The following table covers 8 crystals that contain tungsten. Their band gaps are not measured values but results of LDA calculations that I carried out with FLEUR. The geometry of each crystal comes from a prior relaxation with rVV10. The column of mean atomic masses is derived from the formulas alone.

| crystal | mean atomic mass (u) | band gap (eV) |
|---|---|---|
| WTe2 (R3m) | 146 | 0.9 |
| WMo3S8 (P-6m2) | 61 | 0.8 |
| ZrWTe2S2 (P-6m2) | 99 | 0.0 |
| TaWS4 (P-3m1) | 82 | 0.0 |
| WS2 (P6_3mc) | 83 | 0.0 |
| TaW3Se2S6 (P3m1) | 90 | 0.0 |
| WMoTe4 (P-3m1) | 132 | 0.7 |
| WS2 (R3m) | 83 | 1.0 |

The mean atomic mass does not separate TaWS4 and WS2 (R3m) (82 u against 83 u), but the band gap does, at 0.0 eV and 1.0 eV. I find no clear connection between the mean atomic mass and the band gap of these crystals.